Here you'll find 8 copper vacancies in crystals that contain copper. For each, the maximum shift of a host atom and outward shift of the neighbours were calculated with EAM in LAMMPS.

```
crystal  crystal structure                                      defect  max. shift of a host atom (Å)  mean outward shift of neighbours (Å)
AlCu                  C2/m  Cu vacancy (site 2 of 3), cell of 29 atoms                          0.244                                 -0.04
Cu2AgPd             P4/mmm                Cu vacancy, cell of 31 atoms                          0.128                                 -0.02
Al7Cu                 C2/m                Cu vacancy, cell of 31 atoms                          0.089                                  0.00
NiCu2                 Immm                Cu vacancy, cell of 26 atoms                          0.089                                 -0.03
Al3Cu                 C2/m                Cu vacancy, cell of 47 atoms                          0.061                                 -0.01
Ni2Cu            CdI2 type                Cu vacancy, cell of 26 atoms                          0.043                                 -0.04
CoCu               WC type                Cu vacancy, cell of 35 atoms                          0.041                                 -0.04
Al5Cu                 Cmmm                Cu vacancy, cell of 35 atoms                          0.040                                  0.00
```

For the 4 crystals that contain aluminium, the mean outward shift of the neighbours comes to -0.01 Å. The remaining crystals average -0.03 Å. In this table, the maximum shift of a host atom and the outward shift of the neighbours don't seem to be related in any clear way.